## Results for point defects in crystals that contain cadmium: distance to the site's neighbours and substitution energy

Below are distance to the site's neighbours and substitution energy for 9 point defects in crystals that contain cadmium, as obtained from calculations with MACE-MPA-0 in MACE.

| crystal | crystal structure | defect | mean distance to neighbours (Å) | substitution energy (eV) |
|---|---|---|---|---|
| Zn7CdS8 | P3m1 | Li-doped, cell of 64 atoms | 2.3616 | −0.8 |
| Cd2SeS | P-4m2 | Cl-doped, +3% biaxial strain in the (001) plane, cell of 32 atoms | 2.8645 | −0.2 |
| ZnCdTeSe | R3m | Cl-doped, cell of 28 atoms | 2.8102 | −0.1 |
| Cd2TeS | P3m1 | In-doped, +3% biaxial strain in the (0001) plane, cell of 36 atoms | 2.6713 | 0.5 |
| Cd5Hg2Te6Se | Imm2 | P-doped, cell of 28 atoms | 2.5339 | 1.0 |
| Cd3Se2S | R3 | P-doped, cell of 24 atoms | 2.5198 | 1.3 |
| ZnCd4Se2S3 | R3m | As-doped, cell of 30 atoms | 2.5979 | 1.4 |
| Zn3Cd8HgSe10S2 | P1 | Bi-doped, cell of 24 atoms | 2.7442 | 1.9 |
| Mg2Cd4Se3S3 | P-3m1 | As-doped, cell of 36 atoms | 2.7352 | 2.0 |

Substitution energy and distance to the site's neighbours show no consistent connection in these data.

The energies below are for neutral defects and assume that atoms are exchanged with the pure elements.